# Distance to the site's neighbours and change in volume per atom across point defects in crystals that contain iron

The table below lists distance to the site's neighbours and change in volume per atom for 13 point defects in crystals that contain iron. All values were calculated with PET-OMat-S in UPET.

```
crystal     crystal structure                      defect  mean distance to neighbours (Å)  change in volume (%)
Fe                        bcc                    3.12% Pd                           2.5321                 2.160
MnFe5                   P-3m1                      20% Cr                           2.4554                 0.876
Ca2MnFeSi2              P-4m2  Co-doped, cell of 24 atoms                           2.3590                -0.135
FePd                     R-3m  Pt-doped, cell of 32 atoms                           2.7395                 0.814
FeNi4                    I4/m  Ag-doped, cell of 30 atoms                           2.5771                 2.084
FeCo2Ni                P4/mmm                    12.5% Cu                           2.5057                 0.097
La2FeCoSi2              P-4m2  Ga-doped, cell of 24 atoms                           2.4392                 1.317
FeB                      Cmcm                      25% Cr                           2.1590                 2.054
FeCoNi                   Imm2  Al-doped, cell of 27 atoms                           2.5387                 0.575
LaFeNi4                 P-6m2                    8.33% Co                           2.4553                 0.079
FeCo                CsCl type  Cd-doped, cell of 32 atoms                           2.5869                 2.046
LiLa2FeO6                 R-3  Rh-doped, cell of 40 atoms                           1.9530                 1.292
BiFeO3                    R3c  Pt-doped, cell of 40 atoms                           2.0571                 0.399
```

Knowing the distance to the site's neighbours of a crystal here tells you little about its change in volume per atom. For distance to the site's neighbours, Pt-doped FePd is at the top with 2.7395 Å. Rh-doped LiLa2FeO6 is at the bottom with 1.9530 Å. With 2.5321 Å and 2.5387 Å, Fe with 3.12% Pd and Al-doped FeCoNi are close in distance to the site's neighbours. In change in volume per atom they are not, at 2.160 % against 0.575 %.